For 9 crystals that contain arsenic, the table gives the mean nearest-neighbour distance, formation energy, minimum optical phonon frequency and maximum zone-centre phonon frequency without LO shift that UPET 0.3.1 yields at the PET-OMat-S level.

```
crystal      structure  mean nearest-neighbour distance (Å)  formation energy (eV/atom)  min. optical phonon at Γ (cm⁻¹)  max. phonon at Γ, no LO shift (cm⁻¹)
GaIn7Sb7As          Cm                                 2.78                     -0.1216                               24                                212.66
InAgAsCl    I2_12_12_1                                 2.59                     -0.3536                               18                                239.35
CdGeAs2          I-42d                                 2.54                     -0.0775                               39                                246.50
Rh4SnAs           R-3m                                 2.48                     -0.2834                               81                                272.37
Lu2AlAs3         P-6m2                                 2.79                     -0.8609                               37                                280.57
MgGeAs2         Pna2_1                                 2.50                     -0.2601                               51                                281.64
TiAlPdAs        Pmn2_1                                 2.55                     -0.5126                               79                                303.14
AlBSbAs           P3m1                                 2.33                      0.3332                               74                                557.70
Be3InAs2P        P-6m2                                 2.32                     -0.0436                             -175                                572.12
```

At 0.3332 eV/atom, the formation energy of AlBSbAs exceeds that of every other crystal here, and at -0.8609 eV/atom, the formation energy of Lu2AlAs3 falls below all the rest. A larger mean nearest-neighbour distance tends to go with a lower formation energy in this set.

An exception is GaIn7Sb7As, whose mean nearest-neighbour distance of 2.78 Å is larger than that of Rh4SnAs (2.48 Å), while its formation energy, -0.1216 eV/atom, is higher than that of Rh4SnAs, -0.2834 eV/atom. Despite a similar mean nearest-neighbour distance, 2.78 Å for GaIn7Sb7As and 2.79 Å for Lu2AlAs3, the two differ clearly in the formation energy: -0.1216 eV/atom against -0.8609 eV/atom. In the table of phonon frequencies, a negative value represents an imaginary frequency. A structure with such a frequency is not stable in this form.